**Transverse speed of sound, longitudinal speed of sound and formation energy for a set of crystals with the rock-salt structure**

The following table gives calculated values of transverse speed of sound, longitudinal speed of sound and formation energy for 16 crystals with the rock-salt structure. All values were obtained with r2SCAN in GPAW.

| crystal | transverse speed of sound (km/s) | longitudinal speed of sound (km/s) | formation energy (eV/atom) |
|---|---|---|---|
| NbC | 5.213 | 8.7 | -0.702 |
| ZrC | 5.130 | 8.4 | -1.074 |
| GaAs | 2.216 | 4.5 | -0.055 |
| VC | 6.246 | 10.3 | -0.559 |
| ZnS | 3.252 | 5.8 | -0.686 |
| InN | 3.581 | 6.2 | 0.079 |
| MgO | 6.114 | 9.8 | -2.964 |
| TaC | 3.990 | 6.7 | -0.729 |
| SnTe | 2.213 | 3.7 | -0.255 |
| LaTe | 1.901 | 3.7 | -1.835 |
| SrTe | 2.175 | 3.7 | -2.035 |
| BaS | 2.502 | 4.4 | -2.426 |
| PbTe | 1.821 | 3.1 | -0.502 |
| NaI | 1.658 | 2.9 | -1.613 |
| GeS | 3.469 | 5.6 | -0.172 |
| CdTe | 1.823 | 3.5 | -0.391 |

No clear relation between the formation energy and the longitudinal speed of sound is evident in this table.